## Crystals with the half-Heusler structure: minimum direct gaps

For 8 crystals with the half-Heusler structure, the minimum direct gaps were calculated with evGW0@r2SCAN. The calculations were run in VASP, and the results are collected in the table below. The geometries used here come from an earlier relaxation with r2SCAN. Unlike the other columns, the mean atomic mass comes from the formula alone.

```
crystal  mean atomic mass (u)  minimum direct gap (eV)
TiRuTe                  92.18                      1.3
ZrRuTe                 106.63                      1.5
TiInAu                 119.89                      1.4
TaIrSi                 133.75                      2.1
ZrInAu                 134.34                      1.0
HfRuTe                 135.72                      0.6
TaIrGe                 148.60                      2.4
HfInAu                 163.43                      1.3
```

The minimum direct gap ranges from 0.6 eV for HfRuTe to 2.4 eV for TaIrGe. The minimum direct gap and the mean atomic mass appear to vary independently of each other within this set. The 3 crystals that contain tellurium have a mean minimum direct gap of 1.1 eV. For the others, the mean is 1.6 eV. The series TiInAu 1.4 eV, ZrInAu 1.0 eV, HfInAu 1.3 eV shows no steady trend in the minimum direct gap as one element moves down its group.